### Calculated formation energy and band gap of crystals that contain iodine

Listed here are the formation energy and band gap of 13 crystals that contain iodine, as obtained from PBEsol calculations run in VASP 6.6.1. The mean atomic mass column needs no calculation, since it follows from the formula alone.

| crystal | structure | formation energy (eV/atom) | mean atomic mass (u) | band gap (eV) |
|---|---|---|---|---|
| Cs3I2Br | Cmmm | -1.759 | 122 | 3.776 |
| Cs2GeSnI6 | Fm-3m | -1.076 | 122 | 0.199 |
| Bi2I2NCl | P-4m2 | 0.260 | 120 | 0.000 |
| K2LuCuI6 | Fm-3m | -1.244 | 108 | 1.337 |
| La2Cu2I | P-6m2 | -0.654 | 106 | 0.000 |
| Ag5I2N | R-3m | 0.329 | 101 | 0.000 |
| Ta3VSe16I2 | F222 | -0.542 | 96 | 0.260 |
| SrCaSbI | Pmmm | -1.286 | 94 | 0.000 |
| Ag3IO | Pm-3m | -0.091 | 93 | 0.000 |
| Sr2TiI2N2 | I4/mmm | -1.481 | 72 | 0.241 |
| KLi3I4 | Pm-3m | -1.338 | 71 | 3.610 |
| Co2PI | R-3m | -0.209 | 69 | 0.000 |
| Na3I2Cl | C2/c | -1.527 | 60 | 3.568 |

There is a tendency for the band gap to be smaller when the formation energy is higher. One exception is Ta3VSe16I2. Its formation energy is higher than that of SrCaSbI (-0.542 eV/atom against -1.286 eV/atom), and still its band gap, at 0.260 eV, is larger than that of SrCaSbI, at 0.000 eV.